### Calculated electron affinity and band gap of films with (110) faces

The following table contains calculated values of electron affinity and band gap for 8 films with (110) faces. The calculations were carried out in Quantum ESPRESSO with HSE06. The structures were not relaxed in these calculations. They had already been relaxed with r2SCAN.

```
crystal     crystal structure             film  electron affinity (eV)  band gap (eV)
NbN(110)               I4_1md            5.1 Å                    2.46            0.6
BP(110)           zinc blende           11.2 Å                    5.02            1.1
SrH2(110)            fluorite            8.3 Å                    1.38            2.6
Ba2S3(110)             I4_1md            4.2 Å                    2.07            2.8
Si(110)                  Ia-3  4.7 Å, H-capped                    2.66            2.8
NaHS(110)              P2_1/m            8.7 Å                    1.49            4.2
LaVO4(110)           I4_1/amd           10.5 Å                    3.81            4.4
LiCl(110)           rock salt            3.6 Å                    1.54            6.4
```

The band gap ranges from 0.6 eV for NbN(110) to 6.4 eV for LiCl(110). The band gap does not follow the electron affinity in any clear way for the crystals listed here.